Electron affinity, ionisation energy and minimum direct gap for a set of films with (11-20) faces

The table below lists the electron affinity, ionisation energy and minimum direct gap of 8 films with (11-20) faces, calculated with HSE06 in VASP. The structures used were not relaxed with the present method but had been relaxed earlier with PBEsol.

| crystal | crystal structure | film | electron affinity (eV) | ionisation energy (eV) | minimum direct gap (eV) |
|---|---|---|---|---|---|
| CsRbSnF6(11-20) | P3m1 | 6.2 Å | 1.94 | 9.49 | 7.562 |
| AlN(11-20) | wurtzite | 9.3 Å | 2.46 | 6.69 | 4.239 |
| InN(11-20) | wurtzite | 3.5 Å | 4.10 | 6.07 | 2.171 |
| NaInSe2(11-20) | R-3m | 7.9 Å | 3.28 | 6.05 | 2.768 |
| Al2AsP(11-20) | R3m | 5.9 Å | 4.97 | 5.91 | 0.938 |
| AlGaSbAs(11-20) | P3m1 | 8.4 Å | 3.66 | 5.45 | 1.911 |
| NaBiS2(11-20) | R-3m | 16.1 Å | 3.05 | 5.27 | 2.230 |
| YAlN2(11-20) | R-3m | 9.6 Å | 1.52 | 3.95 | 2.426 |

In terms of electron affinity, Al2AsP(11-20) comes out on top with 4.97 eV, and YAlN2(11-20) at the bottom with 1.52 eV. A larger electron affinity mostly goes together with a smaller minimum direct gap in this table. Exceptions exist, such as AlN(11-20) compared with YAlN2(11-20). The electron affinity of AlN(11-20) (2.46 eV) is larger than that of YAlN2(11-20) (1.52 eV), but its minimum direct gap (4.239 eV) is larger than 2.426 eV.